This brief covers 10 crystals that contain zinc. For each, it gives formation energy, volume per atom and minimum direct gap. The values come from rVV10 calculations run in VASP.

```
crystal    structure  formation energy (eV/atom)  volume per atom (Å³)  minimum direct gap (eV)
ZnS         wurtzite                       -0.91                20.357                    1.814
ZnSnO2          P4mm                       -1.28                17.352                    1.795
ZnS              R3m                       -0.92                20.338                    1.786
ZnS             P3m1                       -0.92                20.335                    1.768
ZnSnO2        P4/nmm                       -1.33                15.686                    1.515
MgZn3O4         R-3m                       -1.83                10.157                    1.332
ZnPbTe2         P3m1                       -0.26                37.650                    1.194
Zn2Al2Se5      P-3m1                       -0.65                23.454                    0.511
ZnSnS2         P-6m2                       -0.54                27.939                    0.462
ZnPbS2         P-6m2                       -0.52                28.356                    0.352
```

The volume per atom spans from 10.157 Å³ for MgZn3O4 to 37.650 Å³ for ZnPbTe2. The volume per atom and the formation energy tend to rise together. Crystals with a larger volume per atom mostly have a higher formation energy.